Using VASP 6.6.1 with PBEsol, the distance to the site's neighbours, maximum atomic spin moment, change in volume per atom and substitution energy were computed for 11 platinum-doped crystals. The table below summarises the results.

| crystal | crystal structure | defect | mean distance to neighbours (Å) | max. spin moment of an atom (μB) | change in volume (%) | substitution energy (eV) |
|---|---|---|---|---|---|---|
| CoNiSi2 | Pmmm | Pt-doped, −3.6% biaxial strain in the (100) plane, cell of 32 atoms | 2.661 | 0.271 | 2.943 | 1.0 |
| InAgS2 | I-42d | Pt-doped, cell of 32 atoms | 2.362 | 0.457 | -0.794 | 1.4 |
| NbCo6Mo | P-6m2 | Pt-doped, cell of 24 atoms | 2.575 | 0.320 | 2.274 | -0.3 |
| ZnO | zinc blende | Pt-doped, cell of 32 atoms | 2.155 | 1.206 | 1.648 | 5.5 |
| Fe2CoNi | Pmm2 | Pt-doped, cell of 24 atoms | 2.549 | 2.560 | 2.326 | -0.3 |
| GaNi6Si | P4/mmm | Pt-doped, cell of 32 atoms | 2.562 | 0.138 | 1.706 | -0.2 |
| LiMgVO4 | Cmcm | Pt-doped, cell of 28 atoms | 2.068 | 0.310 | 3.286 | 5.9 |
| Al2O3 | R-3c | Pt-doped, cell of 40 atoms | 2.083 | 0.580 | 2.593 | 9.1 |
| Mn2Co21B6 | Fm-3m | Pt-doped, cell of 29 atoms | 2.511 | 2.558 | 1.960 | 0.2 |
| Fe9Co7 | Pm-3m | Pt-doped, cell of 32 atoms | 2.522 | 2.710 | 1.601 | 0.2 |
| TaCo2 | cubic Laves | Pt-doped, cell of 24 atoms | 2.444 | 0.292 | 2.103 | -0.2 |

Crystals with a larger distance to the site's neighbours tended to have a lower substitution energy. One exception was Pt-doped CoNiSi2, whose distance to the site's neighbours of 2.661 Å was larger than the 2.444 Å of Pt-doped TaCo2, while its substitution energy, 1.0 eV, was higher than that of Pt-doped TaCo2, -0.2 eV. The 3 crystals that contain oxygen had a mean distance to the site's neighbours of 2.102 Å, compared with 2.523 Å for the others. The defects carried no charge, and their energies were taken relative to the pure elements with which atoms were exchanged.